## Calculated maximum gap near the Fermi level and maximum shift of a host atom of point defects in crystals that contain sulfur

This entry records calculated maximum gap near the Fermi level and maximum shift of a host atom for 16 point defects in crystals that contain sulfur. All values were obtained with PBE as implemented in VASP.

| crystal | crystal structure | defect | max. gap near the Fermi level (eV) | max. shift of a host atom (Å) |
|---|---|---|---|---|
| Cd2HgS3 | P3m1 | Hg-on-Cd antisite (site 2 of 2), −1% biaxial strain in the (0001) plane, cell of 24 atoms | 0.3 | 0.02 |
| ZnHgS2 | P3m1 | Zn vacancy (site 3 of 3), cell of 35 atoms | 0.3 | 0.21 |
| Sn2SeS3 | Imm2 | Se vacancy, cell of 23 atoms | 0.4 | 0.43 |
| TlBiS2 | R-3m | Bi-on-Tl antisite, cell of 28 atoms | 0.4 | 0.25 |
| MgZn2Hg3S6 | P3m1 | S interstitial, cell of 37 atoms | 0.4 | 1.10 |
| BaFe2S4 | I4/m | Ba interstitial, cell of 29 atoms | 0.5 | 1.18 |
| Bi2Sb2Te2SeS3 | – | S vacancy (site 1 of 3), sheet, cell of 19 atoms | 0.5 | 0.27 |
| ZnHgTeS | R3m | Hg-on-S antisite, cell of 28 atoms | 0.5 | 0.49 |
| Zn5Se4S | R3m | Zn interstitial, cell of 31 atoms | 0.7 | 0.16 |
| Zn2SeS | P3m1 | Zn vacancy (next to 1 S and 3 Se), −3% biaxial strain in the (0001) plane, cell of 35 atoms | 1.4 | 0.24 |
| HfS2 | – | S vacancy, sheet, cell of 35 atoms | 1.5 | 0.39 |
| MgZn2SeS2 | P3m1 | Se-on-S antisite (next to 3 Mg and 1 Zn), cell of 24 atoms | 1.7 | 0.09 |
| La3AgGeS7 | P6_3 | S vacancy (site 3 of 3), cell of 23 atoms | 1.8 | 0.40 |
| ZnS | R3m | O interstitial, cell of 25 atoms | 1.9 | 0.45 |
| Li3PSe2S2 | Fmm2 | Se-on-S antisite, cell of 32 atoms | 2.2 | 0.14 |
| SiS2 | I-42d | S vacancy, cell of 23 atoms | 2.7 | 0.52 |

The 4 crystals that contain mercury have a mean maximum gap near the Fermi level of 0.4 eV, the remaining ones a mean of 1.3 eV. For these crystals, knowing the maximum gap near the Fermi level gives little indication of the maximum shift of a host atom.